## Outward shift of the neighbours and defect formation energy of indium vacancies in crystals that contain phosphorus

The table lists the outward shift of the neighbours and defect formation energy of 19 indium vacancies in crystals that contain phosphorus. All values were calculated with PET-OMat-S in UPET.

| crystal | crystal structure | defect | mean outward shift of neighbours (Å) | defect formation energy (eV) |
|---|---|---|---|---|
| Al4In2PN5 | P3m1 | In vacancy (4-fold site), cell of 35 atoms | 0.19 | 4.845 |
| Al2In2P3N | P3m1 | In vacancy (next to 3 N and 1 P), cell of 31 atoms | 0.26 | 4.407 |
| AlIn3P3N | Amm2 | In vacancy (next to 2 N and 2 P), cell of 31 atoms | 0.18 | 4.256 |
| GaIn3P4 | R3m | In vacancy (site 2 of 3), cell of 31 atoms | −0.13 | 3.929 |
| GaIn6P7 | R3m | In vacancy (site 2 of 6), cell of 41 atoms | −0.21 | 3.869 |
| Al3In3As5P | P3m1 | In vacancy (site 1 of 3), cell of 35 atoms | −0.14 | 3.861 |
| Ga2InP3 | Cmc2_1 | In vacancy, cell of 23 atoms | −0.12 | 3.809 |
| AlIn2PN2 | Cm | In vacancy (site 3 of 4), cell of 35 atoms | −0.20 | 3.745 |
| In4AsP3 | R3m | In vacancy (site 3 of 4), +1% biaxial strain in the (0001) plane, cell of 31 atoms | −0.18 | 3.580 |
| AlIn2AsP2 | P3m1 | In vacancy (next to 1 As and 3 P), cell of 23 atoms | −0.21 | 3.562 |
| AlInAsP | Pmm2 | In vacancy, cell of 31 atoms | −0.30 | 3.482 |
| AlIn2SbP2 | Imm2 | In vacancy (next to 4 P), cell of 29 atoms | −0.20 | 3.318 |
| In2AsP | R3m | In vacancy (next to 3 As and 1 P), cell of 27 atoms | −0.30 | 3.247 |
| In4SbAsP2 | Amm2 | In vacancy (next to 2 As and 2 P), cell of 31 atoms | −0.21 | 3.179 |
| GaIn2As2P | Cm | In vacancy (next to 3 As and 1 P), cell of 35 atoms | −0.30 | 3.127 |
| Al3InP4 | Amm2 | In vacancy, cell of 31 atoms | 0.17 | 2.959 |
| Al2In3As2P3 | R3m | In vacancy (site 2 of 3), cell of 29 atoms | −0.41 | 2.634 |
| In4Sb3P | Pmm2 | In vacancy (next to 1 P and 3 Sb), cell of 31 atoms | −0.39 | 2.382 |
| In3SbP2 | P3m1 | In vacancy (next to 3 P and 1 Sb), +2% biaxial strain in the (0001) plane, cell of 23 atoms | −0.68 | 1.844 |

The outward shift of the neighbours ranges from −0.68 Å for the In vacancy in In3SbP2 to 0.26 Å for the In vacancy in Al2In2P3N. A tendency is seen between defect formation energy and outward shift of the neighbours. Where the defect formation energy is higher, the outward shift of the neighbours is mostly larger too. One exception is the In vacancy in GaIn6P7 compared with the In vacancy in Al3InP4: the In vacancy in GaIn6P7 has the higher defect formation energy of the two (3.869 eV against 2.959 eV), yet its outward shift of the neighbours is smaller (−0.21 Å against 0.17 Å).